For 9 films that contain cadmium, the table reports the ionisation energy, minimum direct gap and electron affinity. These are calculated values: VASP 6.6.1 was used with PBE+D3(BJ) throughout. The calculations use structures that had first been relaxed with PBEsol.

| crystal | crystal structure | film | ionisation energy (eV) | minimum direct gap (eV) | electron affinity (eV) |
|---|---|---|---|---|---|
| CdTe(11-20) | wurtzite | 9.2 Å | 5.4 | 1.7 | 3.647 |
| ZnCd2Te3(11-20) | P3m1 | 6.7 Å | 5.2 | 1.6 | 3.569 |
| CdBiBrO2(010) | P2_1/m | 6.3 Å | 5.9 | 3.0 | 2.965 |
| Be2Cd3TeS4(100) | I-4m2 | 3.9 Å | 4.4 | 1.3 | 3.060 |
| CdZnS2(11-20) | P3m1 | 5.9 Å | 6.1 | 2.4 | 3.730 |
| MgZn2CdS4(11-20) | P3m1 | 9.8 Å | 6.1 | 2.5 | 3.667 |
| Zn3Cd2S5(11-20) | R3m | 3.9 Å | 6.1 | 2.6 | 3.484 |
| Cd2PCl(11-20) | P3m1 | 6.5 Å | 5.4 | 1.2 | 4.171 |
| SrCdSbF(100) | P4/nmm | 4.4 Å | 3.6 | 0.4 | 3.210 |

The 4 crystals that contain zinc have a mean ionisation energy of 5.9 eV, and the others one of 4.9 eV. In most cases, a crystal whose ionisation energy is higher also has a minimum direct gap that is larger, although there are exceptions. CdZnS2(11-20) and CdBiBrO2(010) go against this tendency. The ionisation energy of CdZnS2(11-20) (6.1 eV) is higher than that of CdBiBrO2(010) (5.9 eV), yet its minimum direct gap (2.4 eV) is smaller than the minimum direct gap of CdBiBrO2(010) (3.0 eV).